**Computed change in volume per atom, density of states near the Fermi level and distance to the site's neighbours across zirconium-doped crystals**

Calculations with PBEsol in Quantum ESPRESSO 7.5 gave the change in volume per atom, density of states near the Fermi level and distance to the site's neighbours of 14 zirconium-doped crystals, which are listed here.

| crystal | crystal structure | defect | change in volume (%) | DOS within 0.4 eV of the Fermi level (states/eV per atom) | mean distance to neighbours (Å) |
|---|---|---|---|---|---|
| YCuAsP | P4/nmm | Zr-doped, cell of 32 atoms | −1.25 | 0.18 | 2.93 |
| TaVC | P-3m1 | Zr-doped, cell of 24 atoms | 2.84 | 0.51 | 2.21 |
| Nb3Ir | Pm-3n | Zr-doped, cell of 32 atoms | 0.56 | 0.75 | 3.00 |
| Ti3GeC2 | P6_3/mmc | Zr-doped, cell of 48 atoms | 1.22 | 0.30 | 2.25 |
| Nb2Cr2CN | P4mm | Zr-doped, cell of 24 atoms | 1.22 | 0.49 | 2.21 |
| NbRu2Mo | P4/mmm | Zr-doped, cell of 32 atoms | 0.76 | 1.05 | 2.88 |
| TaNbAl6 | P4/mmm | Zr-doped, cell of 32 atoms | 1.21 | 0.20 | 2.85 |
| NbN | WC type | Zr-doped, cell of 36 atoms | 0.63 | 0.19 | 2.26 |
| TiW2 | CdI2 type | Zr-doped, cell of 27 atoms | 1.11 | 0.91 | 2.78 |
| Ta | bcc | Zr-doped, cell of 32 atoms | 0.58 | 1.28 | 2.89 |
| HfTa2NbN4 | P-6m2 | Zr-doped, cell of 32 atoms | 0.18 | 0.23 | 2.26 |
| V | bcc | Zr-doped, cell of 32 atoms | 1.91 | 1.58 | 2.68 |
| TiCdAg2O4 | P-3m1 | Zr-doped, cell of 32 atoms | 2.80 | 0.70 | 2.11 |
| SrPd5 | P6/mmm | Zr-doped, cell of 36 atoms | −1.03 | 0.83 | 3.25 |

In these data, the density of states near the Fermi level gives no clear indication of the distance to the site's neighbours. The mean density of states near the Fermi level is 0.30 states/eV per atom among the 3 crystals that contain nitrogen and 0.75 states/eV per atom among the others. The density of states near the Fermi level ranges from 0.18 states/eV per atom for Zr-doped YCuAsP to 1.58 states/eV per atom for Zr-doped V.